## Calculated electron affinity and band gap of films that contain boron

I ran r2SCAN calculations in GPAW 26.7.0 for 12 films that contain boron, and the table gives the resulting electron affinity and band gap. These values refer to structures relaxed beforehand with PBE.

| crystal | crystal structure | film | electron affinity (eV) | band gap (eV) |
|---|---|---|---|---|
| B5P3N2(010) | Imm2 | 14.8 Å | 5.2 | 0.19 |
| BP(110) | – | 10 Å, P at the surface | 5.0 | 0.76 |
| LiBC5(010) | Amm2 | 11.5 Å | 5.0 | 0.33 |
| B2PN(11-20) | R3m | 8.7 Å | 4.4 | 0.56 |
| Ga2BAs3(100) | Imm2 | 7.6 Å | 4.3 | 0.84 |
| In2B2SbP3(11-20) | – | 7 Å, Sb at the surface | 4.3 | 0.56 |
| InBP2(11-20) | – | 7 Å, P at the surface | 4.2 | 0.80 |
| InBBiAs(11-20) | R3m | 4.1 Å | 4.0 | 0.96 |
| BN(110) | zinc blende | 16.6 Å | 3.8 | 3.12 |
| LiBC(11-20) | P6_3/mmc | 6.9 Å | 3.3 | 1.31 |
| AlGaB2N4(11-20) | P3m1 | 7.2 Å | 2.8 | 2.43 |
| KBH4(110) | F-43m | 9.4 Å | 0.7 | 6.08 |

The band gap and the electron affinity broadly move in opposite directions. Crystals with a larger band gap mostly have a smaller electron affinity. An exception is BP(110): its band gap (0.76 eV) is larger than that of B2PN(11-20) (0.56 eV), yet its electron affinity (5.0 eV) is larger than that of B2PN(11-20) (4.4 eV).